# Computed longitudinal speed of sound, Poisson's ratio and elastic constant C33 for crystals that contain lanthanum

The table lists the longitudinal speed of sound, Poisson's ratio and elastic constant C33 of 6 crystals that contain lanthanum, calculated with r2SCAN+D3(BJ)-ATM in the unnamed code.

| crystal | longitudinal speed of sound (km/s) | Poisson's ratio | C33 (GPa) |
|---|---|---|---|
| La2YAl3O9 (P-3m1) | 8.137 | 0.2269 | 443 |
| LaTaSi2O8 (I-4m2) | 7.109 | 0.3369 | 473 |
| LaTaSiGeO8 (I-4m2) | 6.986 | 0.3295 | 414 |
| LaTaGe2O8 (I-4m2) | 6.560 | 0.3391 | 431 |
| KLaHf2O6 (P4/mmm) | 6.415 | 0.2672 | 377 |
| La3Te2S (I4/mmm) | 4.059 | 0.2953 | 122 |

The elastic constant C33 ranges from 122 GPa for La3Te2S to 473 GPa for LaTaSi2O8. As a tendency, the longitudinal speed of sound is higher for the crystals with a higher elastic constant C33. LaTaSi2O8 and La2YAl3O9 run against this tendency. The elastic constant C33 is 473 GPa for LaTaSi2O8 and 443 GPa for La2YAl3O9, but the longitudinal speed of sound of LaTaSi2O8, 7.109 km/s, is lower than that of La2YAl3O9, 8.137 km/s. Of the crystals in the table, 3 contain tantalum. Their mean elastic constant C33 is 439 GPa, while the others average 314 GPa.